## Crystals that contain carbon and their calculated elastic constant C12 and elastic constant C11

Calculations with SevenNet-l3i5 in SevenNet supply the elastic constant C12 and elastic constant C11 of 10 crystals that contain carbon, and these values make up the table below. The mean atomic mass in the table is not a result of the calculations. It follows directly from the chemical formula.

| crystal | structure | C12 (GPa) | C11 (GPa) | mean atomic mass (u) |
|---|---|---|---|---|
| Eu2Sc2As2C | P-6m2 | 62 | 84.75 | 79 |
| InC | rock salt | 124 | 126.59 | 63 |
| InCuC2O6 | R-3 | 109 | 162.81 | 30 |
| HfMoSiC | R3m | 115 | 266.64 | 79 |
| NbMoSi3C5 | P3m1 | 103 | 278.56 | 33 |
| Ta8C5 | R-3m | 164 | 352.57 | 116 |
| Si5SnC6 | P3m1 | 158 | 379.59 | 28 |
| ZrW3C4 | R-3m | 241 | 387.74 | 86 |
| TiSnC2 | R-3m | 152 | 417.79 | 48 |
| Nb3VCN3 | P3m1 | 252 | 528.27 | 48 |

- The elastic constant C12 is highest for Nb3VCN3, which reaches 252 GPa, and lowest for Eu2Sc2As2C, which has 62 GPa.
- In most cases, the crystals whose elastic constant C12 is higher are also those whose elastic constant C11 is higher.
- One exception is InC. Its elastic constant C12 of 124 GPa exceeds the 103 GPa of NbMoSi3C5, while its elastic constant C11, at 126.59 GPa, is lower than that of NbMoSi3C5, at 278.56 GPa.
- A further exception should be recorded. Of Ta8C5 and TiSnC2, it is Ta8C5 that has the higher elastic constant C12 (164 GPa, compared with 152 GPa for TiSnC2). Nevertheless, its elastic constant C11 is lower, with 352.57 GPa for Ta8C5 and 417.79 GPa for TiSnC2.